# Crystals of space group Cc: density, mean nearest-neighbour distance and band gap

This table gathers the density, mean nearest-neighbour distance and band gap of 18 crystals of space group Cc, all computed at the PBEsol level with VASP.

```
crystal     density (g/cm³)  mean nearest-neighbour distance (Å)  band gap (eV)
RuWN2                 12.54                               2.0304          0.000
Nb4AsP3                7.03                               2.5259          0.000
HfSiGeN4               6.98                               1.7963          1.440
GaB2Sb3                6.03                               2.3285          0.297
NbCuSO2                5.57                               1.9953          0.279
BaTeSe                 5.28                               2.8854          0.374
AlGa2N3                5.21                               1.9093          2.471
BaGa2O4                5.13                               1.9602          3.010
AlSbAsP                4.83                               2.4626          0.000
CdSiAsP                4.59                               2.3546          1.091
Be3Te2S                4.54                               2.2124          1.827
GaInTeS2               4.45                               2.3926          1.598
Al2GaAs3               4.22                               2.4558          1.343
ZrSi3Ge2N8             4.22                               1.7748          2.907
Al2Ga2CO4              3.82                               1.8247          3.254
ZnP2O6                 3.07                               1.5630          4.838
Al3BP4                 2.49                               2.1671          0.945
SiS2                   2.22                               2.1361          2.668
```

Among these crystals, BaTeSe has the largest mean nearest-neighbour distance, at 2.8854 Å, and ZnP2O6 the smallest, at 1.5630 Å. The table points to an inverse tendency: the band gap mostly declines as the mean nearest-neighbour distance grows. One departure from the rule concerns GaInTeS2 and NbCuSO2. Although GaInTeS2 has the larger mean nearest-neighbour distance (2.3926 Å, compared with 1.9953 Å), its band gap of 1.598 eV is larger than the 0.279 eV of NbCuSO2. A further departure from the trend concerns Al2GaAs3 and RuWN2. Although the mean nearest-neighbour distance of Al2GaAs3 is larger, at 2.4558 Å compared with 2.0304 Å, its band gap is larger, with 1.343 eV against 0.000 eV for RuWN2. Although their mean nearest-neighbour distances are almost equal (1.9953 Å for NbCuSO2, 1.9602 Å for BaGa2O4), the two differ markedly in band gap, at 0.279 eV and 3.010 eV.